# Calculated band gaps of crystals of space group R-3

The following 10 crystals of space group R-3 are listed with their band gaps, as calculated with HSE06 in the program VASP 6.6.1. The crystal structures had been relaxed with r2SCAN+rVV10 before these calculations. The column for mean atomic mass is derived from the formula rather than from the calculations.

```
crystal  mean atomic mass (u)  band gap (eV)
Ge2O3                   38.65            3.8
CrCl3                   39.59            3.8
GeSnO3                  47.87            3.6
CrF6                    23.71            3.2
Sn2O3                   57.08            3.2
HfSnO3                  69.04            3.0
VCl3                    39.32            2.6
NiPSe3                  65.32            2.5
Si3SnO6                 29.90            2.0
TiGeO3                  33.70            1.9
```

Knowing the band gap of a crystal in this table says little about its mean atomic mass.